## Table of electron affinity, minimum direct gap and ionisation energy for sheets that contain selenium

The data set covers 11 sheets that contain selenium. Their electron affinity, minimum direct gap and ionisation energy are computed values, from LDA calculations run in Quantum ESPRESSO. All structures were relaxed with PBE+D3(BJ) in an earlier step, and were not relaxed again for these calculations.

```
crystal                           form  electron affinity (eV)  minimum direct gap (eV)  ionisation energy (eV)
WMoSe4                        4 layers                     4.3                     1.13                   5.148
WSe2                          2 layers                     4.0                     1.62                   5.197
As2Se3                    single layer                     4.7                     0.87                   5.356
MoSe2                     single layer                     4.0                     1.56                   5.558
HfSe2                         5 layers                     5.4                     1.33                   5.660
ZrSe2                         2 layers                     5.5                     0.97                   5.723
InSe     turned 180°, Se over a hollow                     5.0                     0.89                   5.824
Mo2SeS3                       2 layers                     4.7                     1.45                   5.868
SnSe2                         4 layers                     5.6                     0.73                   6.063
Bi2Se2S                   single layer                     5.3                     1.20                   6.192
Al2SeS                    single layer                     4.2                     2.63                   6.229
```

The largest minimum direct gap in the table belongs to Al2SeS (2.63 eV), and the smallest to SnSe2 (0.73 eV). Sorting the table by minimum direct gap shows that the electron affinity is mostly smaller where the minimum direct gap is larger, though not in every case. The trend does not hold for HfSe2 and As2Se3. Although HfSe2 has the larger minimum direct gap of the two (1.33 eV versus 0.87 eV), its electron affinity of 5.4 eV is larger than that of As2Se3 (4.7 eV). The mean minimum direct gap is 1.76 eV for the 3 crystals that contain sulfur and 1.14 eV for those that do not.